For 16 crystals of space group Cm, static permittivity and minimum optical phonon frequency were calculated with PBEsol, using VASP. The table gives the results.

| crystal | static relative permittivity | min. optical phonon at Γ (cm⁻¹) |
|---|---|---|
| KNO2 | 4 | 97 |
| Cs2IBrO6 | 7 | 52 |
| SiGeN2O | 7 | 209 |
| KPTeH2O3 | 7 | 69 |
| CaMg3Se4 | 7 | 39 |
| CaMg2ZnCd2Se6 | 9 | 28 |
| AlBN2 | 10 | 238 |
| BeCu2SiSeS3 | 10 | 96 |
| Mg2SiSnO6 | 10 | 67 |
| Y2HfGeO7 | 10 | 95 |
| AlGaB2N4 | 10 | 189 |
| YAl3N4 | 11 | 140 |
| AlGaInP3 | 12 | 80 |
| GaAl3As4 | 12 | 65 |
| ZrHfGe2O8 | 13 | 102 |
| ScIn3O6 | 18 | 50 |

238 cm⁻¹ for AlBN2 is the highest minimum optical phonon frequency listed. The lowest is 28 cm⁻¹, for CaMg2ZnCd2Se6. Here the minimum optical phonon frequency varies without a clear connection to the static permittivity. Averaged over the 5 crystals that contain nitrogen, the minimum optical phonon frequency comes to 175 cm⁻¹. Over the others it comes to 68 cm⁻¹.